Results for crystals with the zinc-blende structure: lattice parameter a and band gap

The table that follows gives calculated values of lattice parameter a and band gap for 14 crystals with the zinc-blende structure. All calculations were run in VASP with r2SCAN+rVV10.

| crystal | a (Å) | band gap (eV) |
|---|---|---|
| NaF | 5.026 | 6.23 |
| BeS | 4.863 | 3.53 |
| ScN | 4.875 | 2.78 |
| ZnTe | 6.089 | 1.83 |
| CuBr | 5.626 | 0.87 |
| PbS | 6.572 | 0.84 |
| HfC | 5.014 | 0.54 |
| YCl | 6.185 | 0.00 |
| TmSb | 6.899 | 0.00 |
| InN | 4.992 | 0.00 |
| CO | 4.326 | 0.00 |
| GeS | 6.021 | 0.00 |
| HgSe | 6.162 | 0.00 |
| HS | 4.382 | 0.00 |

No crystal in the table exceeds TmSb in lattice parameter a (6.899 Å), and none falls below CO (4.326 Å). The lattice parameter a gives little indication of the band gap here. Consider NaF and InN. Their lattice parameter a is practically the same, 5.026 Å against 4.992 Å, but their band gap is not, at 6.23 eV against 0.00 eV.